**Results: density of states near the Fermi level, work function and surface energy of films that contain thorium**

Listed below are 10 films that contain thorium and their density of states near the Fermi level, work function and surface energy, each computed in VASP with r2SCAN.

| crystal | crystal structure | film | DOS within 0.2 eV of the Fermi level (states/eV per atom) | work function (eV) | surface energy (J/m²) |
|---|---|---|---|---|---|
| ThAu2Si2(100) | I4/mmm | 8.6 Å | 0.46 | 4.378 | 1.226 |
| ThSbTe(100) | P4/nmm | 10.9 Å | 0.43 | 4.059 | 0.788 |
| ThNi2P2(100) | P4/nmm | 6.1 Å | 0.60 | 4.007 | 1.287 |
| ThAg2(11-20) | P6/mmm | 9.6 Å | 0.96 | 3.752 | 1.369 |
| ThCu2(11-20) | P6/mmm | 10.8 Å | 0.81 | 3.678 | 1.598 |
| ThBiSe(001) | P4/nmm | 8.7 Å | 0.51 | 3.263 | 0.682 |
| Th3Ge2(101) | P4/mbm | 5.5 Å | 1.11 | 3.189 | 1.523 |
| Th2SiGe(010) | Pmc2_1 | 5.9 Å | 1.06 | 3.146 | 1.458 |
| Th2Al(101) | I4/mcm | 6.7 Å | 1.31 | 3.144 | 1.294 |
| ThInNi(10-10) | P-62m | 6.3 Å | 1.07 | 2.992 | 1.519 |

The smallest work function was calculated for ThInNi(10-10), 2.992 eV, whereas ThAu2Si2(100) reaches the largest work function in the set, 4.378 eV. The densities of states near the Fermi level roughly run against the work functions, with the lower densities of states near the Fermi level found mostly among the crystals of larger work function. Compare ThAg2(11-20) and ThBiSe(001): the work function is larger for ThAg2(11-20) (3.752 eV against 3.263 eV), whereas the density of states near the Fermi level of ThAg2(11-20) is higher (0.96 states/eV per atom against 0.51 states/eV per atom). This does not follow the tendency.